This table reports calculated Debye temperature and Young's modulus for 9 crystals of two elements. The calculations were made with SG4 in VASP 6.6.1.

```
crystal    structure  elastic Debye temperature (K)  Young's modulus (GPa)
WMo        CsCl type                            415                  375.1
ReO3       ReO3 type                            594                  336.8
SnO2          rutile                            517                  227.3
TeO3            R-3c                            579                  225.5
SnO2            Pbca                            471                  187.0
SnO2        I4_1/amd                            402                  135.3
InAs     zinc blende                            234                   66.7
InSb     zinc blende                            192                   52.0
HgS      zinc blende                            164                   42.9
```

ReO3 has the highest Debye temperature in the table, at 594 K, while HgS has the lowest, at 164 K. Where one crystal has a higher Debye temperature than another, its Young's modulus is in most cases higher too. TeO3 does not fit this tendency: its Debye temperature is higher than that of WMo (579 K against 415 K), yet its Young's modulus is lower (225.5 GPa against 375.1 GPa).